Listed here are 16 point defects in crystals that contain arsenic with their maximum shift of a host atom and outward shift of the neighbours. All values were calculated with PET-MAD-S 1.6 in UPET.

```json
[
  {"crystal": "Ag3As", "crystal structure": "P6_3cm", "defect": "Ag vacancy (site 3 of 4), cell of 23 atoms", "max. shift of a host atom (Å)": 0.169, "mean outward shift of neighbours (Å)": -0.1},
  {"crystal": "In3Sb2As", "crystal structure": "Imm2", "defect": "As vacancy, +2.25% biaxial strain in the (001) plane, cell of 29 atoms", "max. shift of a host atom (Å)": 0.642, "mean outward shift of neighbours (Å)": -0.1},
  {"crystal": "Zr5Bi3As", "crystal structure": "P6_3/mcm", "defect": "As vacancy, cell of 35 atoms", "max. shift of a host atom (Å)": 0.230, "mean outward shift of neighbours (Å)": -0.1},
  {"crystal": "CdSnAs2", "crystal structure": "I-42d", "defect": "As-on-Sn antisite, cell of 32 atoms", "max. shift of a host atom (Å)": 0.141, "mean outward shift of neighbours (Å)": -0.1},
  {"crystal": "Ga2InSb2As", "crystal structure": "P3m1", "defect": "As-on-Ga antisite (next to 4 Sb), cell of 24 atoms", "max. shift of a host atom (Å)": 0.101, "mean outward shift of neighbours (Å)": 0.1},
  {"crystal": "NaCuAs", "crystal structure": "P6_3/mmc", "defect": "As vacancy, cell of 23 atoms", "max. shift of a host atom (Å)": 0.299, "mean outward shift of neighbours (Å)": 0.3},
  {"crystal": "Sb3As", "crystal structure": "R-3m", "defect": "Sb vacancy, +1.5% biaxial strain in the (0001) plane, cell of 31 atoms", "max. shift of a host atom (Å)": 0.293, "mean outward shift of neighbours (Å)": 0.0},
  {"crystal": "Ga2BiAs", "crystal structure": "R3m", "defect": "Ga vacancy (next to 1 As and 3 Bi), cell of 27 atoms", "max. shift of a host atom (Å)": 0.416, "mean outward shift of neighbours (Å)": -0.3},
  {"crystal": "Al5GaAs5P", "crystal structure": "Pm", "defect": "As vacancy (site 2 of 5), cell of 23 atoms", "max. shift of a host atom (Å)": 0.550, "mean outward shift of neighbours (Å)": -0.1},
  {"crystal": "AlGa3As3P", "crystal structure": "R3m", "defect": "P vacancy, cell of 31 atoms", "max. shift of a host atom (Å)": 0.489, "mean outward shift of neighbours (Å)": -0.1},
  {"crystal": "Ga2In2As3P", "crystal structure": "Pmm2", "defect": "As vacancy (site 1 of 3), cell of 31 atoms", "max. shift of a host atom (Å)": 0.486, "mean outward shift of neighbours (Å)": 0.0},
  {"crystal": "GaInBAs3", "crystal structure": "P3m1", "defect": "As vacancy (next to 3 B and 1 In), cell of 23 atoms", "max. shift of a host atom (Å)": 1.136, "mean outward shift of neighbours (Å)": 0.7},
  {"crystal": "Ga5AsP4", "crystal structure": "Cm", "defect": "As-on-P antisite (site 3 of 4), cell of 30 atoms", "max. shift of a host atom (Å)": 0.062, "mean outward shift of neighbours (Å)": 0.1},
  {"crystal": "CaZn2BiAs", "crystal structure": "P3m1", "defect": "Zn vacancy (4-fold site), cell of 29 atoms", "max. shift of a host atom (Å)": 0.301, "mean outward shift of neighbours (Å)": -0.2},
  {"crystal": "AlGa5Sb5As", "crystal structure": "Pmm2", "defect": "Ga-on-Sb antisite (site 5 of 5), cell of 24 atoms", "max. shift of a host atom (Å)": 0.171, "mean outward shift of neighbours (Å)": -0.2},
  {"crystal": "Al4SbAsP2", "crystal structure": "R3m", "defect": "As-on-Al antisite (next to 4 P), cell of 32 atoms", "max. shift of a host atom (Å)": 0.143, "mean outward shift of neighbours (Å)": 0.1}
]
```

- For maximum shift of a host atom, the extremes are the As vacancy in GaInBAs3 with 1.136 Å and the As-on-P antisite in Ga5AsP4 with 0.062 Å.
- No clear connection between maximum shift of a host atom and outward shift of the neighbours appears in these data.
- The As vacancy in NaCuAs and the Zn vacancy in CaZn2BiAs have nearly the same maximum shift of a host atom (0.299 Å and 0.301 Å) but clearly different values of outward shift of the neighbours (0.3 Å and -0.2 Å).